## Volume per atom and density for a set of crystals of space group I-42m

Using SevenNet-0+D3(BJ) in SevenNet 0.13.0, we obtained the volume per atom and density of 9 crystals of space group I-42m. The table shows them. The mean atomic mass comes from the chemical formula, not from the calculations.

| crystal | mean atomic mass (u) | volume per atom (Å³) | density (g/cm³) |
|---|---|---|---|
| ZnIn2Se4 | 87.3 | 26.9 | 5.4 |
| ZrHf2SnSe8 | 99.9 | 23.4 | 7.1 |
| Zr2HfTiSe8 | 86.7 | 22.7 | 6.3 |
| ZnCu2GeSe4 | 72.6 | 21.6 | 5.6 |
| Zr2HfTiS8 | 55.4 | 19.6 | 4.7 |
| BaCaHf2O6 | 63.0 | 13.7 | 7.6 |
| ZrHf2SnO8 | 57.9 | 11.4 | 8.4 |
| Zr2HfTiO8 | 44.7 | 11.0 | 6.7 |
| YScAl2O6 | 28.4 | 9.8 | 4.8 |

ZnIn2Se4 has the largest volume per atom, 26.9 Å³. YScAl2O6 has the smallest volume per atom, 9.8 Å³. A trend links the two properties. When the mean atomic mass is higher, the volume per atom is usually larger as well. An exception is ZrHf2SnSe8. Its mean atomic mass of 99.9 u is higher than the 87.3 u of ZnIn2Se4. Its volume per atom of 23.4 Å³ is smaller than the 26.9 Å³ of ZnIn2Se4. The 4 crystals that contain oxygen have a mean volume per atom of 11.5 Å³. The others have a mean of 22.8 Å³.